Using VASP 6.6.1 with r2SCAN+rVV10, we computed the basal-plane phonon-limited electron mobility at 300 K and minimum direct gap of 6 crystals that contain sulfur. The results are listed in the table. Mobilities combine HSE06 bands (VASP) with GGA electron–phonon couplings (Quantum ESPRESSO). Unlike the other columns, the mean atomic mass did not come from the calculations, since it follows from the formula alone.

```
crystal  structure  mean atomic mass (u)  basal-plane phonon-limited electron mobility at 300 K (cm²/(V s))  minimum direct gap (eV)
AlSiS         R-3m                    29                                                              67.78                    1.879
GeS           P3m1                    52                                                             112.06                    2.087
BS            R-3m                    21                                                             187.02                    3.419
SiS2     CdI2 type                    31                                                             137.87                    2.317
HfS2     CdI2 type                    81                                                              36.74                    2.210
SnS2     CdI2 type                    61                                                              63.32                    2.222
```

The highest basal-plane phonon-limited electron mobility at 300 K in the table was found for BS, at 187.02 cm²/(V s), while the lowest basal-plane phonon-limited electron mobility at 300 K was that of HfS2, at 36.74 cm²/(V s). I found that a higher basal-plane phonon-limited electron mobility at 300 K usually went together with a lower mean atomic mass. The trend was broken by GeS and AlSiS: although the basal-plane phonon-limited electron mobility at 300 K of GeS (112.06 cm²/(V s)) was higher than that of AlSiS (67.78 cm²/(V s)), its mean atomic mass (52 u) was higher than that of AlSiS (29 u).